Table of crystals of three elements with minimum optical phonon frequency and formation energy

This table holds minimum optical phonon frequency and formation energy of 15 crystals of three elements. None of it is measured. I calculated everything with PBEsol in VASP. The mean atomic mass is not computed. I derived it from the formula.

\begin{tabular}{lrrr}
\hline
crystal & min. optical phonon at Γ (cm⁻¹) & formation energy (eV/atom) & mean atomic mass (u) \\
\hline
HfSnS4 (P2\_1) & 58 & -0.88 & 70.91 \\
ZnSnO2 (I4\_1/amd) & -286 & -1.05 & 54.02 \\
TaHO3 (R-3) & -1423 & -1.88 & 45.99 \\
TaGe2B (P3m1) & 115 & 0.28 & 84.25 \\
Li2PtF6 (P4\_2/mnm) & 48 & -2.15 & 35.88 \\
LiAuTe (Cmcm) & -68 & -0.43 & 110.50 \\
Ti3Ru2Mo (P4/mmm) & 107 & -0.53 & 73.62 \\
AlBiO3 (cubic perovskite) & -164 & -2.15 & 56.79 \\
Sc2InCo (P4/mmm) & 103 & -0.44 & 65.92 \\
Si3PbC4 (Cm) & 118 & 0.33 & 42.44 \\
LaAl2Ag (P4/nmm) & -47 & -0.23 & 75.19 \\
TaMoN2 (P4/mmm) & -330 & -0.70 & 76.23 \\
NbWMo2 (Heusler) & 188 & -0.11 & 117.16 \\
ZnSnO2 (Pmmn) & -48 & -1.12 & 54.02 \\
PdPtSi (P-62m) & 52 & -0.77 & 109.86 \\
\hline
\end{tabular}

Of all entries, NbWMo2 has the highest minimum optical phonon frequency (188 cm⁻¹) and TaHO3 the lowest (−1423 cm⁻¹). Where the minimum optical phonon frequency is higher, the formation energy is mostly higher as well.

One exception: Li2PtF6 has a higher minimum optical phonon frequency than TaMoN2, 48 cm⁻¹ against −330 cm⁻¹, but its formation energy is lower, −2.15 eV/atom against −0.70 eV/atom. 3 crystals contain tantalum. Their minimum optical phonon frequency averages −546 cm⁻¹, against 5 cm⁻¹ for the remaining ones. In this table I list a negative frequency where the mode is imaginary. An imaginary mode means the structure is not stable in this form.